**Computed bulk modulus and Young's modulus for crystals that contain titanium**

Using UPET, PET-OMat-S+D3(BJ) calculations were carried out for 11 crystals that contain titanium. The table holds their calculated bulk modulus and Young's modulus.

```
crystal       structure  bulk modulus (GPa)  Young's modulus (GPa)
ZrTiCo2Bi2        P-4m2               131.9                 174.95
Ti3VO8               Cm               175.3                 156.32
Ca2TiMn2O8         C2/m               131.2                 150.84
TiC         zinc blende               165.0                 134.79
Ti3SnN4Cl4         Cmm2                45.0                  71.00
TiSnS4             Imma                46.0                  70.69
HfTiSn2S8          C2/m                46.0                  69.41
TiPtSnSe6            Cm                45.5                  61.15
SrLiTiH6          F-43m                37.3                  56.17
TiSn2S6           P-3m1                37.3                  49.51
TiCl4              P2/c                13.0                  18.05
```

Where the bulk modulus was higher, the Young's modulus was usually higher too. HfTiSn2S8 and Ti3SnN4Cl4 went against this tendency. HfTiSn2S8 had the higher bulk modulus (46.0 GPa against 45.0 GPa), yet its Young's modulus (69.41 GPa) was lower than that of Ti3SnN4Cl4 (71.00 GPa). The 5 crystals that contain tin had a mean Young's modulus of 64.35 GPa. The others had a mean of 115.19 GPa. The Young's modulus was highest for ZrTiCo2Bi2, with 174.95 GPa, and lowest for TiCl4, with 18.05 GPa.

Not all of these crystals are necessarily obtainable in practice, and some are purely hypothetical. Calculations of this kind did not settle that question.